Here 8 crystals of space group R3m are listed with mean nearest-neighbour distance and density. These values were calculated in UPET 0.3.1 with PET-MAD-S 1.6. The mean atomic mass is not a calculated result. It follows from the formula.

| crystal | mean nearest-neighbour distance (Å) | density (g/cm³) | mean atomic mass (u) |
|---|---|---|---|
| GeSnTe2 | 2.9437 | 6.088 | 112 |
| In3Au2Pd | 2.7245 | 10.540 | 141 |
| Si5Sn3Pb6 | 2.6606 | 6.469 | 124 |
| MgCdTeS | 2.6033 | 4.280 | 74 |
| Ga3AlAs4 | 2.4552 | 4.870 | 67 |
| Al3Ga2P5 | 2.3650 | 3.053 | 38 |
| ZnBeSe2 | 2.2872 | 4.840 | 58 |
| HfSi4PbN8 | 1.8689 | 6.881 | 44 |

Of the crystals in the table, GeSnTe2 has the largest mean nearest-neighbour distance, at 2.9437 Å. The smallest mean nearest-neighbour distance belongs to HfSi4PbN8, at 1.8689 Å. Crystals with a larger mean nearest-neighbour distance mostly have a higher mean atomic mass as well. The rule has exceptions. The tendency fails for GeSnTe2 and In3Au2Pd. The mean nearest-neighbour distance is 2.9437 Å for GeSnTe2 and 2.7245 Å for In3Au2Pd. The mean atomic mass is 112 u for GeSnTe2 and 141 u for In3Au2Pd, so that of GeSnTe2 is lower.